Below are the effective hole mass and c-axis lattice thermal conductivity at 300 K of 8 crystals of space group R3m that contain arsenic. They were calculated with VASP, using r2SCAN.

```
crystal      hole mass (mₑ)  c-axis lattice thermal conductivity at 300 K (W/(m K))
AlTlAsP               0.112                                                    13.6
AlGaSbAs              0.147                                                    27.6
AlInAs2               0.166                                                    20.6
GaAlAs2               0.180                                                    38.5
Al3Ga2As3P2           0.245                                                    23.3
AlGaAsP               0.258                                                    46.1
Al3In2As3P2           0.271                                                    11.5
Al3B2As3P2            0.297                                                    14.2
```

The effective hole mass showed no clear dependence on c-axis lattice thermal conductivity at 300 K across the table. The 4 crystals that contain gallium had a mean c-axis lattice thermal conductivity at 300 K of 33.9 W/(m K), the others one of 15.0 W/(m K). The calculated c-axis lattice thermal conductivity at 300 K was highest for AlGaAsP (46.1 W/(m K)) and lowest for Al3In2As3P2 (11.5 W/(m K)).